Calculated maximum shift of a host atom, outward shift of the neighbours, density of states near the Fermi level and defect formation energy of vanadium vacancies

Here we collect calculated maximum shift of a host atom, outward shift of the neighbours, density of states near the Fermi level and defect formation energy for 10 vanadium vacancies. The calculations used PBEsol and were run in the unnamed plane-wave code.

```json
[
  {"crystal": "TaV2", "crystal structure": "cubic Laves", "defect": "V vacancy, cell of 23 atoms", "max. shift of a host atom (Å)": 0.17, "mean outward shift of neighbours (Å)": -0.15, "DOS within 0.4 eV of the Fermi level (states/eV per atom)": 1.15, "defect formation energy (eV)": 2.740},
  {"crystal": "V4W3", "crystal structure": "I4/mmm", "defect": "V vacancy (site 2 of 2), cell of 34 atoms", "max. shift of a host atom (Å)": 0.08, "mean outward shift of neighbours (Å)": -0.06, "DOS within 0.4 eV of the Fermi level (states/eV per atom)": 1.03, "defect formation energy (eV)": 3.541},
  {"crystal": "VNiPt", "crystal structure": "Pmmm", "defect": "V vacancy (next to 2 Ni, 8 Pt and 2 V), cell of 35 atoms", "max. shift of a host atom (Å)": 0.12, "mean outward shift of neighbours (Å)": -0.03, "DOS within 0.4 eV of the Fermi level (states/eV per atom)": 0.90, "defect formation energy (eV)": 2.933},
  {"crystal": "V5P3N", "crystal structure": "P6_3/mcm", "defect": "V vacancy (8-fold site), cell of 35 atoms", "max. shift of a host atom (Å)": 0.10, "mean outward shift of neighbours (Å)": -0.08, "DOS within 0.4 eV of the Fermi level (states/eV per atom)": 0.78, "defect formation energy (eV)": 0.746},
  {"crystal": "V3Mo5", "crystal structure": "Im-3m", "defect": "V vacancy, cell of 31 atoms", "max. shift of a host atom (Å)": 0.04, "mean outward shift of neighbours (Å)": -0.04, "DOS within 0.4 eV of the Fermi level (states/eV per atom)": 0.76, "defect formation energy (eV)": 3.602},
  {"crystal": "VAlCo2", "crystal structure": "Heusler", "defect": "V vacancy, cell of 31 atoms", "max. shift of a host atom (Å)": 0.07, "mean outward shift of neighbours (Å)": 0.07, "DOS within 0.4 eV of the Fermi level (states/eV per atom)": 0.75, "defect formation energy (eV)": 2.261},
  {"crystal": "VClO", "crystal structure": "–", "defect": "V vacancy, sheet, cell of 23 atoms", "max. shift of a host atom (Å)": 0.22, "mean outward shift of neighbours (Å)": 0.17, "DOS within 0.4 eV of the Fermi level (states/eV per atom)": 0.68, "defect formation energy (eV)": 1.658},
  {"crystal": "V2O3", "crystal structure": "R-3c", "defect": "V vacancy, cell of 39 atoms", "max. shift of a host atom (Å)": 0.13, "mean outward shift of neighbours (Å)": 0.10, "DOS within 0.4 eV of the Fermi level (states/eV per atom)": 0.56, "defect formation energy (eV)": -3.688},
  {"crystal": "NbVC2", "crystal structure": "R-3m", "defect": "V vacancy, cell of 27 atoms", "max. shift of a host atom (Å)": 0.09, "mean outward shift of neighbours (Å)": 0.04, "DOS within 0.4 eV of the Fermi level (states/eV per atom)": 0.39, "defect formation energy (eV)": 5.089},
  {"crystal": "NbVN2", "crystal structure": "P-6", "defect": "V vacancy (site 3 of 3), cell of 35 atoms", "max. shift of a host atom (Å)": 0.13, "mean outward shift of neighbours (Å)": 0.11, "DOS within 0.4 eV of the Fermi level (states/eV per atom)": 0.31, "defect formation energy (eV)": 4.822}
]
```

Crystals with a higher density of states near the Fermi level mostly have a smaller outward shift of the neighbours, though this is a tendency and not a strict rule. The V vacancy in VClO and the V vacancy in NbVC2 go against this trend. The V vacancy in VClO has the higher density of states near the Fermi level of the two (0.68 states/eV per atom against 0.39 states/eV per atom), yet its outward shift of the neighbours (0.17 Å) is larger than that of the V vacancy in NbVC2 (0.04 Å). Looking at the outward shift of the neighbours column, the largest value is 0.17 Å for the V vacancy in VClO and the smallest is −0.15 Å for the V vacancy in TaV2.

The defects are neutral, and their energies are for atoms exchanged with the pure elements.